For 11 crystals of space group R-3m, we calculated the density of states near the Fermi level, Fermi velocity, density and volume per atom with LDA, using SIESTA 5.4.2. The results are collected in the table below.

| crystal | DOS within 0.2 eV of the Fermi level (states/eV per atom) | mean Fermi velocity (×10⁵ m/s) | density (g/cm³) | volume per atom (Å³) |
|---|---|---|---|---|
| Ga2TeS | 0.40 | 8.793 | 5.973 | 20.79 |
| IrRu | 0.87 | 7.214 | 18.066 | 13.48 |
| ZnPbTe2 | 0.19 | 6.085 | 7.982 | 27.45 |
| Zr2SeN | 0.39 | 5.162 | 7.354 | 15.55 |
| TiTa | 1.47 | 4.349 | 11.240 | 16.90 |
| Sc2CN | 0.50 | 4.293 | 4.176 | 11.53 |
| Mo2N | 0.56 | 4.209 | 9.811 | 11.62 |
| FePd | 0.81 | 4.082 | 10.489 | 12.84 |
| NiAu | 1.30 | 2.838 | 15.452 | 13.74 |
| MgCrO2 | 0.42 | 2.527 | 5.124 | 8.77 |
| ZnCoO2 | 0.62 | 1.500 | 7.226 | 8.98 |

The largest volume per atom in the table belongs to ZnPbTe2 (27.45 Å³), and the smallest to MgCrO2 (8.77 Å³). The volume per atom and the Fermi velocity broadly rise together: a larger volume per atom usually goes with a higher Fermi velocity. Compared with IrRu, TiTa has a larger volume per atom (16.90 Å³ versus 13.48 Å³) but a Fermi velocity that is lower (4.349 ×10⁵ m/s versus 7.214 ×10⁵ m/s), contrary to the general tendency. The same kind of deviation appears for NiAu relative to Sc2CN, since NiAu combines a larger volume per atom (13.74 Å³, compared with 11.53 Å³) with a lower Fermi velocity (2.838 ×10⁵ m/s, compared with 4.293 ×10⁵ m/s). For IrRu and NiAu, the volume per atom is nearly the same, 13.48 Å³ and 13.74 Å³, whereas the Fermi velocity differs clearly, 7.214 ×10⁵ m/s compared with 2.838 ×10⁵ m/s.